**Results for crystals that contain titanium: maximum atomic spin moments**

The following 7 crystals that contain titanium were calculated with BLYP in VASP 6.6.1, and the table gives their maximum atomic spin moments. The crystal structures had been relaxed with PBE before these calculations. Unlike the other columns, the mean atomic mass is obtained from the formula and not computed.

| crystal | structure | max. spin moment of an atom (μB) | mean atomic mass (u) |
|---|---|---|---|
| TiTaN2 | P-6m2 | 0.0 | 64.21 |
| TiNbO4 | I-4m2 | 0.5 | 34.13 |
| TiSn | P-3m1 | 0.8 | 83.29 |
| HfTi2VO8 | P422 | 1.0 | 37.76 |
| TiHI | P6_3/mmc | 1.6 | 58.59 |
| TiMnP2 | P-3m1 | 2.3 | 41.19 |
| Ti2NbMn3P6 | P-31m | 2.4 | 44.94 |

At the upper end of the maximum atomic spin moment range is Ti2NbMn3P6 with 2.4 μB. At the lower end is TiTaN2 with 0.0 μB. Within this set, the maximum atomic spin moment does not follow the mean atomic mass in any evident way.